**Change in volume per atom, gap between filled and empty levels and distance to the site's neighbours of point defects in crystals that contain oxygen**

Each of the 11 point defects in crystals that contain oxygen below appears with its change in volume per atom, gap between filled and empty levels and distance to the site's neighbours. The values come from calculations with HSE06 in the unnamed code.

```
crystal   crystal structure                      defect  change in volume (%)  gap between filled and empty levels (eV)  mean distance to neighbours (Å)
MgBi2O6            P4_2/mnm  Hf-doped, cell of 36 atoms                −0.016                                      0.00                             2.08
ZnO                     R3m                     6.25% N                 0.012                                      0.00                             1.95
Bi2SeO2              I4/mmm  Mo-doped, cell of 25 atoms                 1.059                                      0.85                             2.13
ZnWO4                  P2/c  Hf-doped, cell of 24 atoms                 1.191                                      0.00                             2.09
GeO2                 rutile                    6.25% Pb                 2.862                                      3.39                             2.08
BaO               NiAs type                    4.17% Br                 3.223                                      0.00                             3.08
Sc2O3                  C2/m  Se-doped, cell of 45 atoms                 3.354                                      3.92                             2.51
CaTiGeO5               C2/c   P-doped, cell of 32 atoms                 4.444                                      1.96                             2.17
AlBiO3                  R3c  In-doped, cell of 40 atoms                 4.644                                      4.14                             2.11
Ba3SiO5              I4/mcm  Se-doped, cell of 36 atoms                 6.113                                      4.99                             2.24
ScVO4                I4_1/a  In-doped, cell of 24 atoms                 6.528                                      2.35                             2.08
```

The table shows a tendency for the change in volume per atom to increase along with the gap between filled and empty levels. One exception involves Mo-doped Bi2SeO2 and BaO with 4.17% Br. Although Mo-doped Bi2SeO2 has the larger gap between filled and empty levels, with 0.85 eV against 0.00 eV, its change in volume per atom of 1.059 % is smaller than that of BaO with 4.17% Br, 3.223 %.